I calculated minimum direct gap, surface energy and electron affinity for 16 films with (010) faces with PBEsol, using VASP. The results are collected in the table below.

| crystal | crystal structure | film | minimum direct gap (eV) | surface energy (J/m²) | electron affinity (eV) |
|---|---|---|---|---|---|
| In2IBr(010) | Amm2 | 4.6 Å | 1.8 | 0.131 | 3.4 |
| Zn3HgS4(010) | Cm | 7.7 Å | 2.0 | 0.352 | 4.1 |
| CuAgS(010) | Cmcm | 13.4 Å | 0.7 | 0.422 | 4.6 |
| Ge3Te2S(010) | Cm | 6.1 Å | 0.7 | 0.426 | 4.3 |
| Ge5C3(010) | Cm | 5.0 Å | 0.7 | 0.498 | 4.1 |
| In4SbAsP2(010) | Cm | 8.6 Å | 1.0 | 0.506 | 4.0 |
| InBiS3(010) | P2_1/m | 5.8 Å | 1.2 | 0.534 | 4.3 |
| SrSnS3(010) | Pnma | 5.8 Å | 1.6 | 0.544 | 4.5 |
| SrCaH4(010) | Pmc2_1 | 6.9 Å | 2.8 | 0.700 | 1.2 |
| Al2GaAs2P(010) | Imm2 | 11.9 Å | 1.5 | 0.842 | 4.3 |
| In2CuAuO4(010) | C2/m | 5.0 Å | 0.4 | 0.984 | 4.4 |
| LaLuY2O6(010) | Cm | 3.6 Å | 2.8 | 1.112 | 1.9 |
| SnSiO4(010) | P2_1/c | 6.8 Å | 2.0 | 1.148 | 5.9 |
| CaLiN(010) | Pnma | 5.4 Å | 0.6 | 1.149 | 2.7 |
| NaCo2AgO4(010) | C2/m | 5.7 Å | 0.2 | 1.450 | 3.6 |
| ZrHfO4(010) | Pc | 10.5 Å | 3.9 | 1.488 | 3.3 |

I see no clear relation between the surface energy and the electron affinity in this table. Of all the crystals, ZrHfO4(010) has the highest surface energy, at 1.488 J/m², and In2IBr(010) has the lowest, at 0.131 J/m².